The formation energy, band gap, density and mean nearest-neighbour distance of 17 crystals of space group Imm2 were obtained from rVV10 calculations run in the unnamed code, and the results are tabulated here.

<table>
<tr><th>crystal</th><th>formation energy (eV/atom)</th><th>band gap (eV)</th><th>density (g/cm³)</th><th>mean nearest-neighbour distance (Å)</th></tr>
<tr><td>WMo3Te8</td><td>-0.1288</td><td>0.72</td><td>7.765</td><td>2.7655</td></tr>
<tr><td>Mo3SnTe6Se2</td><td>-0.1510</td><td>0.00</td><td>6.947</td><td>2.7630</td></tr>
<tr><td>NbMo3Te6Se2</td><td>-0.3030</td><td>0.00</td><td>7.038</td><td>2.7130</td></tr>
<tr><td>WMo3Te6Se2</td><td>-0.2172</td><td>0.71</td><td>7.605</td><td>2.7023</td></tr>
<tr><td>WMo3Te4Se4</td><td>-0.3366</td><td>0.70</td><td>7.473</td><td>2.6351</td></tr>
<tr><td>W2TeSe3</td><td>-0.3228</td><td>0.89</td><td>8.894</td><td>2.6059</td></tr>
<tr><td>WMo3Se8</td><td>-0.5611</td><td>0.81</td><td>7.152</td><td>2.5692</td></tr>
<tr><td>Nb3MoS8</td><td>-1.1091</td><td>0.00</td><td>4.418</td><td>2.4779</td></tr>
<tr><td>TaMo3S8</td><td>-1.0087</td><td>0.00</td><td>5.321</td><td>2.4464</td></tr>
<tr><td>NbMo3S8</td><td>-1.0118</td><td>0.00</td><td>4.679</td><td>2.4451</td></tr>
<tr><td>WMo3S8</td><td>-0.9533</td><td>0.84</td><td>5.430</td><td>2.4350</td></tr>
<tr><td>ReMo3S8</td><td>-0.8209</td><td>0.00</td><td>5.472</td><td>2.4249</td></tr>
<tr><td>MgCd2Pb3O6</td><td>-1.2731</td><td>0.24</td><td>7.256</td><td>2.2182</td></tr>
<tr><td>AlGa2B2N5</td><td>-0.7338</td><td>2.99</td><td>4.704</td><td>1.7069</td></tr>
<tr><td>B2AsN</td><td>0.3357</td><td>0.00</td><td>3.292</td><td>1.6218</td></tr>
<tr><td>AgNO2</td><td>-0.2139</td><td>1.22</td><td>4.685</td><td>1.5196</td></tr>
<tr><td>B3SbN4</td><td>-0.0764</td><td>0.00</td><td>3.170</td><td>1.4890</td></tr>
</table>

Where the density was higher, the mean nearest-neighbour distance was usually larger too. One counterexample was MgCd2Pb3O6, whose density of 7.256 g/cm³ was higher than that of Nb3MoS8, at 4.418 g/cm³. Its mean nearest-neighbour distance, 2.2182 Å, was nevertheless smaller than the 2.4779 Å found for Nb3MoS8. The values for W2TeSe3 and Mo3SnTe6Se2 did not follow the tendency either. The density was 8.894 g/cm³ for W2TeSe3 and 6.947 g/cm³ for Mo3SnTe6Se2, so it was higher for W2TeSe3, and yet the mean nearest-neighbour distance of W2TeSe3, at 2.6059 Å, was smaller than the 2.7630 Å of Mo3SnTe6Se2. The density of NbMo3S8, 4.679 g/cm³, was close to that of AlGa2B2N5, 4.704 g/cm³. Their mean nearest-neighbour distances differed clearly, however: 2.4451 Å against 1.7069 Å. The mean nearest-neighbour distance increased at every step down the group in the series WMo3S8 2.4350 Å, WMo3Se8 2.5692 Å, WMo3Te8 2.7655 Å.